This page collects calculated formation energy and band gap for 15 crystals of space group I-42m. The calculations used rev-vdW-DF2 in VASP. Note on the mass column: these values come from the formulas, not from the calculations.

```
crystal	formation energy (eV/atom)	band gap (eV)	mean atomic mass (u)
AlPO4	-2.4593	4.6	20.3
Si3GeO8	-2.4324	3.7	23.7
Si3GeS8	-0.6271	1.1	34.4
WSi2GeO8	-2.0011	1.2	36.7
SiGe3S8	-0.4753	0.9	41.9
TiZnCu2S4	-0.8453	0.6	46.1
ZnGa2S4	-0.8376	1.9	47.6
ZnCu2GeS4	-0.5469	0.3	49.2
Cu2ZnSnS4	-0.5566	0.0	54.9
Cu2WS4	-0.5299	1.4	62.7
Li2AlGaI8	-0.8756	0.0	93.8
CdCu2GeTe4	-0.1348	0.0	102.8
CdAg2GeTe4	-0.0982	0.0	113.9
Cu2HgSnTe4	-0.1028	0.0	119.6
Cu2HgPbTe4	-0.0528	0.0	130.7
```

The 3 crystals that contain oxygen have a mean band gap of 3.2 eV. The others average 0.5 eV. A larger band gap mostly goes with a lower mean atomic mass here. The tendency does not hold for Cu2WS4 compared with TiZnCu2S4. Cu2WS4 has the larger band gap, 1.4 eV against 0.6 eV. Its mean atomic mass of 62.7 u is still higher than the 46.1 u of TiZnCu2S4.